The table lists outward shift of the neighbours and defect formation energy for 12 point defects in crystals that contain germanium. All values were calculated with PBE in GPAW.

```
crystal,crystal structure,defect,mean outward shift of neighbours (Å),defect formation energy (eV)
Si9Ge5,C2,"Ge vacancy (site 2 of 3), cell of 27 atoms",-0.39,3.53
Si7Ge2C3,Cm,"Si vacancy (site 7 of 7), cell of 35 atoms",0.34,2.99
Si11Ge5,Pm,"Ge vacancy (site 2 of 5), cell of 31 atoms",-0.11,2.48
SiGe2,Pm,"Si vacancy (site 4 of 4), cell of 23 atoms",-0.31,2.19
Si5Ge,P-3m1,"Ge-on-Si antisite (site 1 of 5), cell of 48 atoms",0.04,0.09
Si3Ge5,P3m1,"Ge-on-Si antisite (site 1 of 3), cell of 32 atoms",0.04,0.08
SiGe,Imm2,"Si-on-Ge antisite (next to 2 Ge and 2 Si), −1% biaxial strain in the (001) plane, cell of 32 atoms",-0.04,0.06
Ga3Ge2,R-3m,"Ge-on-Ga antisite (next to 9 Ga and 3 Ge), cell of 35 atoms",0.00,-0.03
Ge7Sn,P3m1,"Ge-on-Sn antisite, +3% biaxial strain in the (0001) plane, cell of 32 atoms",-0.11,-0.04
Si2Ge,Cm,"Si-on-Ge antisite (site 3 of 4), cell of 36 atoms",-0.04,-0.13
Si2GeC,P-4m2,"C-on-Ge antisite, cell of 32 atoms",-0.35,-0.62
Co4Si3Ge,R3,"Si-on-Ge antisite, cell of 32 atoms",-0.03,-0.91
```

Sorting by defect formation energy does not bring out any clear order in outward shift of the neighbours. 0.34 Å for the Si vacancy in Si7Ge2C3 is the largest outward shift of the neighbours listed. The smallest is −0.39 Å, for the Ge vacancy in Si9Ge5.